## Calculated distance to the site's neighbours, change in volume per atom and substitution energy of mercury-doped crystals

Calculated with PBE in VASP, the distance to the site's neighbours, change in volume per atom and substitution energy of 10 mercury-doped crystals are set out below.

| crystal | crystal structure | defect | mean distance to neighbours (Å) | change in volume (%) | substitution energy (eV) |
|---|---|---|---|---|---|
| Zn5SeS4 | I-4 | Hg-doped, cell of 30 atoms | 2.56 | 1.86 | 1.4 |
| AlGaO3 | R3c | Hg-doped, cell of 40 atoms | 2.27 | 2.62 | 6.3 |
| ZnCd2S3 | P3m1 | Hg-doped, cell of 24 atoms | 2.57 | 0.27 | 1.0 |
| GaAlN2 | C222 | Hg-doped, −0.5% biaxial strain in the (110) plane, cell of 32 atoms | 2.23 | 2.36 | 7.0 |
| Al2O3 | C2/m | Hg-doped, cell of 30 atoms | 2.26 | 5.10 | 9.3 |
| GaInN2 | P3m1 | Hg-doped, cell of 36 atoms | 2.26 | 0.41 | 3.3 |
| Ba3Na2SrLi2H12 | P-4m2 | Hg-doped, cell of 40 atoms | 2.01 | 3.84 | 3.4 |
| AlIn2As3 | I-4m2 | Hg-doped, cell of 30 atoms | 2.69 | 1.47 | 1.6 |
| AlP | zinc blende | Hg-doped, cell of 54 atoms | 2.54 | 0.77 | 2.6 |
| In2O3 | R-3c | Hg-doped, cell of 30 atoms | 2.35 | 1.26 | 4.6 |

Crystals with a larger distance to the site's neighbours tend to have a lower substitution energy. Compare Hg-doped Al2O3 with Hg-doped Ba3Na2SrLi2H12: the distance to the site's neighbours is 2.26 Å for Hg-doped Al2O3 and 2.01 Å for Hg-doped Ba3Na2SrLi2H12, so larger for Hg-doped Al2O3, whereas the substitution energy of Hg-doped Al2O3, 9.3 eV, is higher than that of Hg-doped Ba3Na2SrLi2H12, 3.4 eV. Of the crystals listed, Hg-doped Al2O3 has the highest substitution energy (9.3 eV) and Hg-doped ZnCd2S3 the lowest substitution energy (1.0 eV). Defect energies refer to neutral defects, with atoms exchanged with the pure elements.